## Computed change in volume per atom, maximum atomic spin moment and substitution energy for point defects in crystals that contain gold

What the table holds is the change in volume per atom, maximum atomic spin moment and substitution energy of 6 point defects in crystals that contain gold, and every value comes from a PBEsol calculation run in Quantum ESPRESSO 7.5.

```
crystal   crystal structure                                                               defect  change in volume (%)  max. spin moment of an atom (μB)  substitution energy (eV)
V2AlAuO7                 C2                                           Zr-doped, cell of 33 atoms                   2.5                              0.34                    -1.238
TiAu2                I4/mmm                                           Zr-doped, cell of 27 atoms                   1.4                              0.31                    -0.341
CuAu3                P4/mmm                                           Co-doped, cell of 32 atoms                   0.0                              1.70                     0.922
CsAuTe                 Pmma  Sb-doped, −2.4% biaxial strain in the (001) plane, cell of 24 atoms                   0.4                              0.18                     1.381
V3Au                  Pm-3n                                           Cd-doped, cell of 32 atoms                   0.5                              0.03                     1.393
MnAu              CsCl type                                           Cr-doped, cell of 32 atoms                  -0.7                              3.82                     1.423
```

If we look down the substitution energy column, Cr-doped MnAu has the highest substitution energy, 1.423 eV, while Zr-doped V2AlAuO7 has the lowest substitution energy, -1.238 eV. On the whole, change in volume per atom and substitution energy pull in opposite directions, in the sense that crystals whose change in volume per atom is larger mostly have a lower substitution energy. One exception is Cd-doped V3Au against Co-doped CuAu3: Cd-doped V3Au has the larger change in volume per atom (0.5 % against 0.0 %), yet its substitution energy is higher, 1.393 eV against 0.922 eV.

So all defects here are neutral, with energies for atoms exchanged with the pure elements.